Calculated values only: bulk modulus and Young's modulus of 9 crystals that contain tungsten, obtained with UPET at the PET-MAD-S 1.6 level. Mean atomic mass follows from the chemical formula alone and is given for comparison.

| crystal | structure | bulk modulus (GPa) | Young's modulus (GPa) | mean atomic mass (u) |
|---|---|---|---|---|
| WMoN2 | C2/c | 326.01 | 450.73 | 77.0 |
| ZrTaWC3 | P-3m1 | 263.47 | 384.64 | 82.0 |
| Ti2VWSi8 | C222 | 160.41 | 314.72 | 46.3 |
| TiW2MoGe8 | Pm | 148.21 | 246.55 | 91.0 |
| Zr3WSi4 | Pm | 158.13 | 225.72 | 71.2 |
| RuWP2 | Pmn2_1 | 181.62 | 216.57 | 86.7 |
| BaSrMgWO6 | F-43m | 134.34 | 216.04 | 52.9 |
| TaNbW2As8 | Cm | 120.76 | 191.14 | 103.4 |
| Ta2NbWSe8 | P2/m | 54.17 | 125.64 | 105.9 |

Broadly, where the Young's modulus is higher, the bulk modulus is higher too. Not every pair fits. TiW2MoGe8 has 246.55 GPa for the Young's modulus and RuWP2 has 216.57 GPa, but the bulk modulus of TiW2MoGe8 (148.21 GPa) is lower than that of RuWP2 (181.62 GPa). Of all entries, WMoN2 has the highest Young's modulus (450.73 GPa) and Ta2NbWSe8 the lowest (125.64 GPa). Not all of these crystals are known to be makeable. The calculations do not tell, and some exist only on paper.